# Calculated densities for crystals that contain tellurium

The table lists densities for 13 crystals that contain tellurium, calculated at the PBEsol level with the unnamed code. Values of mean atomic mass come from the chemical formula rather than from the calculations. These results do not tell whether each crystal can be prepared, and some of the structures exist only on paper.

```
crystal,density (g/cm³),mean atomic mass (u)
Zn2HgTe3 (P6_3mc),6.58,119.02
In2HgTe4 (Ama2),6.46,134.38
CdCu2SnTe4 (I-42m),6.12,108.58
CdAg2SnTe3S (P1),5.91,107.71
Sr2MnTeO6 (I4/m),5.89,45.38
Zn2Cd4Te5S (P1),5.74,104.20
Sn4TeS3 (R-3m),5.72,87.33
MnCd4Te4Se (R3m),5.66,109.39
Te3SeO12 (P4/m),5.46,40.86
RbYTe2 (P6_3/mmc),4.97,107.39
Ga4Te2SeS3 (Cm),4.54,70.92
Mg2TeS (P3m1),3.14,52.07
Mg4As2Te (P-6m2),3.02,53.52
```

The density ranges from 3.02 g/cm³ for Mg4As2Te to 6.58 g/cm³ for Zn2HgTe3. As a rule, though not strictly, densities and mean atomic masses rise together in this table. Sr2MnTeO6 and RbYTe2 go against this tendency: Sr2MnTeO6 has the higher density (5.89 g/cm³ against 4.97 g/cm³), yet its mean atomic mass is lower (45.38 u against 107.39 u). The lower density of RbYTe2 compared with Sr2MnTeO6 comes from looser packing, not from lighter atoms. The volume per atom is 35.897 Å³ against 12.784 Å³, which outweighs the heavier atoms of RbYTe2. The comparison of Te3SeO12 with Mg4As2Te gives one more exception. Although Te3SeO12 has the higher density of the two, 5.46 g/cm³ against 3.02 g/cm³, its mean atomic mass of 40.86 u is lower than the 53.52 u found for Mg4As2Te. Density equals mean atomic mass over volume per atom. The atoms of Mg4As2Te are heavier than those of Te3SeO12, but they occupy more room (29.381 Å³ against 12.432 Å³), so Mg4As2Te is the less dense crystal. CdAg2SnTe3S and Sr2MnTeO6 have nearly the same density (5.91 g/cm³ and 5.89 g/cm³) but clearly different mean atomic masses (107.71 u and 45.38 u).